The density of states near the Fermi level, Drude plasma energy and product of resistivity and mean free path of crystals that contain aluminium

This table covers 7 crystals that contain aluminium. For each, the density of states near the Fermi level, Drude plasma energy and product of resistivity and mean free path were computed with PBE. Quantum ESPRESSO 7.5 was used.

```
crystal,structure,DOS within 0.2 eV of the Fermi level (states/eV per atom),Drude plasma energy (eV),resistivity × mean free path (×10⁻¹⁶ Ω m²)
Al3Cu,Cu3Au type,0.353,10.524,6.11
Al3Cu,R-3m,0.361,9.599,6.74
Al3Ni,Cmmm,0.411,6.593,8.99
Al3RhRu2,P-3m1,0.528,5.583,10.20
AlWN2,P3m1,0.680,3.365,12.05
Hf2AlCu,P3m1,0.640,3.425,15.99
TiAl,I4_1/amd,0.556,2.731,23.18
```

The density of states near the Fermi level ranges from 0.353 states/eV per atom for Al3Cu (Cu3Au type) to 0.680 states/eV per atom for AlWN2. On the whole, the density of states near the Fermi level is lower in crystals whose Drude plasma energy is higher. The trend is not without exceptions. Against this tendency, the density of states near the Fermi level of AlWN2 (0.680 states/eV per atom) is higher than that of TiAl (0.556 states/eV per atom), although AlWN2 has a higher Drude plasma energy (3.365 eV against 2.731 eV).